Results for elemental crystals: density of states near the Fermi level and degree of spin polarisation near the Fermi level

For this sheet I ran WC calculations in FLEUR on 10 elemental crystals. The table gives the resulting density of states near the Fermi level and degree of spin polarisation near the Fermi level. The structures used here had already been relaxed with PBE.

```
crystal,structure,DOS within 0.2 eV of the Fermi level (states/eV per atom),degree of spin polarisation (%)
Ni,bcc,1.71,68
Co,bcc,1.50,80
Co,hcp,0.89,64
Fe,bcc,0.97,47
Ni,fcc,1.71,79
Tm,hcp,11.75,90
Sm,R-3m,7.74,85
Co,fcc,1.19,74
Ni,hcp,2.06,83
Co,Fd-3m,1.16,73
```

Among these crystals, the degree of spin polarisation near the Fermi level of Tm is highest, at 90 %, while that of Fe is lowest, at 47 %. Crystals with a higher density of states near the Fermi level mostly have a higher degree of spin polarisation near the Fermi level as well. The tendency does not hold for Ni (bcc) and Co (fcc): although the density of states near the Fermi level of Ni (bcc) (1.71 states/eV per atom) is higher than that of Co (fcc) (1.19 states/eV per atom), the degree of spin polarisation near the Fermi level of Ni (bcc) (68 %) is lower than that of Co (fcc) (74 %).